Results for crystals that contain sodium: density, minimum direct gap and formation energy

Calculations with PBEsol in VASP 6.6.1 were made for 9 crystals that contain sodium, and the density, minimum direct gap and formation energy obtained from them are listed below.

```
crystal    structure  density (g/cm³)  minimum direct gap (eV)  formation energy (eV/atom)
NaLiH4N2        Fdd2             1.42                    2.182                      -0.480
RbK3Na4S4      P-43m             2.02                    2.227                      -0.998
Na2Li2TeO       R-3m             2.78                    0.610                      -0.906
Na2CdCl4        Pbam             3.08                    3.658                      -1.535
CsNaS         P4/nmm             3.55                    2.647                      -1.104
Na2SnAs2        Ibam             3.74                    0.745                      -0.287
Na6WSnO8          P2             4.80                    2.617                      -1.910
Na2PtS2         Immm             5.14                    1.470                      -0.866
NaBiS2      I4_1/amd             5.36                    0.910                      -0.751
```

Crystals with a larger minimum direct gap tended to have a lower formation energy. One exception was NaLiH4N2: its minimum direct gap was larger than that of Na2Li2TeO (2.182 eV against 0.610 eV), yet its formation energy, -0.480 eV/atom, was higher than the -0.906 eV/atom of Na2Li2TeO.

The values of the formation energy spanned the range between Na6WSnO8, with -1.910 eV/atom, and Na2SnAs2, with -0.287 eV/atom. For CsNaS and Na6WSnO8, the minimum direct gap was almost the same (2.647 eV and 2.617 eV), while the formation energy was not (-1.104 eV/atom and -1.910 eV/atom).